VASP 6.6.1 calculations with PBEsol give the volume per atom and density of the 14 elemental crystals listed here.

| crystal | structure | volume per atom (Å³) | density (g/cm³) |
|---|---|---|---|
| Mn | I4/mmm | 10.34 | 8.82 |
| Yb | Pm-3m | 33.88 | 8.48 |
| Te | bcc | 27.10 | 7.82 |
| In | I4/mmm | 25.58 | 7.45 |
| Sb | P2_1/m | 28.82 | 7.02 |
| Ga | bcc | 17.78 | 6.51 |
| P | fcc | 13.96 | 3.68 |
| Sr | bcc | 50.96 | 2.85 |
| Sr | Cmcm | 52.53 | 2.77 |
| Al | I4mm | 16.58 | 2.70 |
| Si | Im-3m | 24.96 | 1.87 |
| Mg | P3_121 | 22.33 | 1.81 |
| Mg | C2/m | 22.68 | 1.78 |
| Na | Cmcm | 36.49 | 1.05 |

Here the volume per atom does not follow the density in any evident way. The density in g/cm³ is 1.6605 times the mean atomic mass in u divided by the volume per atom in Å³. Among these crystals, Mn shows the highest density and Na the lowest, with 8.82 g/cm³ and 1.05 g/cm³.